### A table of distance to the site's neighbours and change in volume per atom for point defects in crystals that contain antimony

Here are the distance to the site's neighbours and change in volume per atom I calculated for 11 point defects in crystals that contain antimony, using MACE-MPA-0 as implemented in MACE.

| crystal | crystal structure | defect | mean distance to neighbours (Å) | change in volume (%) |
|---|---|---|---|---|
| BaSrCa2Sb2O | I4mm | As-doped, cell of 35 atoms | 2.77 | 3.9 |
| K2TaSbO6 | P4/mmm | 8.33% N | 2.01 | 0.9 |
| ZrHf2Ni4Sb4 | I-42m | Rh-doped, cell of 44 atoms | 2.67 | 0.8 |
| Sr2ZnSb2 | Ibam | Sn-doped, cell of 30 atoms | 2.77 | 0.0 |
| GaCdSbS | R3m | Ge-doped, cell of 28 atoms | 2.59 | 0.0 |
| Al2GaInSb4 | Cm | Mg-doped, cell of 32 atoms | 2.80 | −0.2 |
| Ga4CdSb4Se | R3m | As-doped, cell of 40 atoms | 2.55 | −0.3 |
| Ga6InSb7 | Imm2 | 7.14% Se | 2.65 | −0.6 |
| GaSb | zinc blende | 12.5% Si | 2.65 | −0.7 |
| Al3SbAs2 | P3m1 | 16.7% Se | 2.58 | −1.5 |
| Bi7Sb | R3m | 14.3% Ge | 2.89 | −4.6 |

Sorting the table by change in volume per atom does not bring the distance to the site's neighbours into any recognisable order. The largest change in volume per atom belongs to As-doped BaSrCa2Sb2O and the smallest change in volume per atom belongs to Bi7Sb with 14.3% Ge, with values of 3.9 % and −4.6 %.